Maximum gap near the Fermi level, distance to the site's neighbours and change in volume per atom across point defects in crystals that contain cadmium

For 9 point defects in crystals that contain cadmium, we calculated the maximum gap near the Fermi level, distance to the site's neighbours and change in volume per atom. The calculations used PBE+D3 and were carried out in SIESTA 5.4.2.

```
crystal    crystal structure                      defect  max. gap near the Fermi level (eV)  mean distance to neighbours (Å)  change in volume (%)
CsCdF3      cubic perovskite  Cu-doped, cell of 40 atoms                                 2.3                            2.133                −1.887
MgCdI2Br2               Pmm2                    12.5% Te                                 1.6                            2.794                 1.201
Zn2CdS3                I-4m2  In-doped, cell of 30 atoms                                 1.5                            2.629                 1.673
Cd4SeS3                P-43m  Cl-doped, cell of 32 atoms                                 1.0                            2.793                 2.108
ZnCd2SeS2               Imm2                      25% In                                 0.7                            2.640                 3.596
Cd3Te2Se               I-4m2                    11.1% Cl                                 0.6                            2.790                 0.712
Cd4Se3S                   Cm                    8.33% As                                 0.6                            2.604                −0.181
Cd5Te3Se2              I-4m2                      10% Sb                                 0.2                            3.063                 1.719
Zn2CdO3                 P3m1  Ga-doped, cell of 36 atoms                                 0.2                            1.892                −1.665
```

On average, the maximum gap near the Fermi level is 0.6 eV for the 5 crystals that contain selenium. For the rest, it is 1.4 eV. In this table, the maximum gap near the Fermi level and the change in volume per atom show no clear relation.